## Gap between filled and empty levels and change in volume per atom for a set of rhodium-doped crystals

The table below lists the gap between filled and empty levels and change in volume per atom of 6 rhodium-doped crystals, calculated with r2SCAN+D3(BJ)-ATM in the unnamed plane-wave code.

| crystal | crystal structure | defect | gap between filled and empty levels (eV) | change in volume (%) |
|---|---|---|---|---|
| HfS2 | CdI2 type | Rh-doped, cell of 27 atoms | 0.0 | -3.644 |
| CuInS2 | I-42d | Rh-doped, cell of 32 atoms | 0.0 | -2.290 |
| InCuSe2 | I-42d | Rh-doped, cell of 32 atoms | 0.0 | 0.905 |
| MgO | rock salt | Rh-doped, cell of 54 atoms | 1.1 | 0.824 |
| ZnS | wurtzite | Rh-doped, cell of 36 atoms | 1.1 | 0.391 |
| SrTiO3 | I4/mcm | Rh-doped, cell of 40 atoms | 1.2 | -1.123 |

Of all crystals in the table, Rh-doped InCuSe2 has the largest change in volume per atom (0.905 %), and Rh-doped HfS2 has the smallest change in volume per atom (-3.644 %). In this table, the change in volume per atom and the gap between filled and empty levels show no clear relation.